The table below lists the Debye temperature and Poisson's ratio of 16 crystals of space group R-3 that contain oxygen, all calculated with PET-OMat-S in UPET.

```
crystal    elastic Debye temperature (K)  Poisson's ratio
W3MoO12                            608.7            0.207
Na2WSnO6                           468.2            0.299
Li2TaNbO6                          602.5            0.220
HfZnO3                             280.0            0.410
ScGaB2O6                           745.1            0.272
NaNbO3                             420.4            0.289
Ca2LaFeO6                          449.7            0.302
FeCoO3                             655.4            0.278
FeNiC2O6                           578.8            0.291
Li2TaSbO6                          593.6            0.217
HfNiO3                             445.6            0.299
MgMnC2O6                           614.4            0.273
La2AlRuO6                          440.4            0.344
MnFeC2O6                           545.8            0.297
AlRuBi2O6                          378.3            0.300
HfCoO3                             397.5            0.327
```

On the whole, crystals with a higher Debye temperature have a lower Poisson's ratio. The tendency is not without exceptions. It does not hold for FeCoO3 against Li2TaSbO6: Debye temperature 655.4 K against 593.6 K, but Poisson's ratio 0.278 against 0.217, so the Poisson's ratio of FeCoO3 is higher.

A further case: Na2WSnO6 has a higher Debye temperature than NaNbO3 (468.2 K as opposed to 420.4 K), and yet the Poisson's ratio of Na2WSnO6, 0.299, is higher than that of NaNbO3, 0.289. For Debye temperature, the extremes are ScGaB2O6 at 745.1 K and HfZnO3 at 280.0 K, the former being the highest and the latter the lowest in the set.